## Band gap, mean nearest-neighbour distance and density of states near the Fermi level of crystals of space group R3c

What follows is a table of band gap, mean nearest-neighbour distance and density of states near the Fermi level for 11 crystals of space group R3c, computed with PBEsol in the unnamed code. Unlike the other columns, the mean atomic mass follows from the formula alone.

| crystal | mean atomic mass (u) | band gap (eV) | mean nearest-neighbour distance (Å) | DOS within 0.2 eV of the Fermi level (states/eV per atom) |
|---|---|---|---|---|
| RuBiO3 | 72 | 0.00 | 2.10 | 0.617 |
| CaHgCl3 | 69 | 0.00 | 2.76 | 0.524 |
| TiCrO3 | 30 | 0.00 | 1.96 | 0.518 |
| TiAlO3 | 25 | 0.00 | 1.90 | 0.496 |
| CaHgI3 | 124 | 0.00 | 3.14 | 0.473 |
| CaHgBr3 | 96 | 0.00 | 2.92 | 0.471 |
| VCrO3 | 30 | 0.00 | 1.94 | 0.446 |
| CaHgF3 | 60 | 0.00 | 2.30 | 0.429 |
| SrHgF3 | 69 | 0.00 | 2.42 | 0.357 |
| VMnO3 | 31 | 0.00 | 1.91 | 0.268 |
| CaHgH3 | 49 | 0.00 | 1.95 | 0.184 |

- Mostly, the crystals with a larger mean nearest-neighbour distance also show a higher mean atomic mass.
- Against the tendency, CaHgCl3 and RuBiO3 stand the other way round in mean atomic mass: CaHgCl3 has the larger mean nearest-neighbour distance (2.76 Å vs. 2.10 Å), but a mean atomic mass of 69 u, which is lower than 72 u.
- Each heavier member of the group gives a larger value of mean nearest-neighbour distance: CaHgF3 2.30 Å, CaHgCl3 2.76 Å, CaHgBr3 2.92 Å, CaHgI3 3.14 Å.
- The largest mean nearest-neighbour distance in the table belongs to CaHgI3 at 3.14 Å, and the smallest to TiAlO3 at 1.90 Å.

Keep in mind that PBEsol tends to give band gaps smaller than the measured values.